For 17 crystals that contain silicon I calculated the band gaps with HSE06, using VASP, and the following table sets out the results. I should add that the structures themselves were relaxed earlier with PBEsol, not with the method used for these values. I have included the mean atomic mass, but it was not calculated in the same sense as the other columns. It comes from the formula alone.

| crystal | structure | band gap (eV) | mean atomic mass (u) |
|---|---|---|---|
| SiCO4 | F-43m | 7.560 | 17 |
| SiO2 | P6_222 | 7.447 | 20 |
| SiO2 | P6_422 | 7.339 | 20 |
| Si3N4 | P6_3/m | 5.778 | 20 |
| SnSiO4 | F-43m | 4.874 | 35 |
| Si4GeSnN8 | Pm | 4.269 | 30 |
| ZrSiGeSnO8 | Pm | 3.622 | 37 |
| Si2As2O | Cmc2_1 | 1.722 | 44 |
| Cr2WSi6 | C222 | 1.179 | 51 |
| Si5Ge | C2/m | 1.157 | 36 |
| SiGe3 | R3m | 0.982 | 61 |
| SiSn | P6_3mc | 0.965 | 73 |
| MgSiSe3 | R3c | 0.927 | 58 |
| Si14GeSn | P-42m | 0.876 | 37 |
| SiSn | wurtzite | 0.762 | 73 |
| WSiGe2O8 | P3m1 | 0.000 | 40 |
| ZrBeSi | P6_3/mmc | 0.000 | 43 |

Among the 7 crystals that contain oxygen, the band gap averages 4.652 eV. Among the others it averages 1.690 eV. As a rough rule, the higher the mean atomic mass, the smaller the band gap, with some exceptions. Compare SiGe3 and WSiGe2O8. The mean atomic mass is 61 u for SiGe3 and 40 u for WSiGe2O8, the band gap 0.982 eV and 0.000 eV. Here the crystal with the higher mean atomic mass has the larger band gap, contrary to the trend.